### Crystals of space group R3 that contain silicon compared by volume per atom and formation energy

None of the values in this table are measured. The volume per atom and formation energy of these 15 crystals of space group R3 that contain silicon come from PBEsol calculations carried out in the unnamed plane-wave code. Unlike the other columns, the mean atomic mass needs no calculation, since the formula alone fixes it.

| crystal | volume per atom (Å³) | mean atomic mass (u) | formation energy (eV/atom) |
|---|---|---|---|
| Si13Ge | 20.213 | 31 | 0.0023 |
| CrCo3Si4 | 10.955 | 43 | −0.5683 |
| Co3IrSi4 | 11.295 | 60 | −0.6887 |
| CoNi3Si4 | 10.920 | 43 | −0.5727 |
| Zn4Si3GeO12 | 8.694 | 31 | −2.0025 |
| Co3PdSi3Ge | 11.704 | 55 | −0.5076 |
| Co3PtSi3Ge | 11.791 | 66 | −0.5116 |
| Co4Si3Ge | 10.883 | 49 | −0.6035 |
| Al3Co4Si | 11.409 | 43 | −0.5302 |
| CrPt3Si4 | 13.513 | 94 | −0.4713 |
| FeCo3Si3Ge | 10.946 | 49 | −0.5705 |
| Co4SiGe3 | 11.568 | 60 | −0.3884 |
| Ni3RuSi4 | 11.512 | 49 | −0.6101 |
| Ru4Si3Pb | 14.391 | 87 | −0.2586 |
| Co3RuSi4 | 11.230 | 49 | −0.6832 |

Of all the crystals listed, Si13Ge has the highest formation energy (0.0023 eV/atom) and Zn4Si3GeO12 the lowest (−2.0025 eV/atom). In most cases, going to a crystal with a larger volume per atom also brings a higher formation energy. Co3IrSi4 and CoNi3Si4 run against this: Co3IrSi4 has the larger volume per atom (11.295 Å³ against 10.920 Å³), yet its formation energy is lower (−0.6887 eV/atom against −0.5727 eV/atom).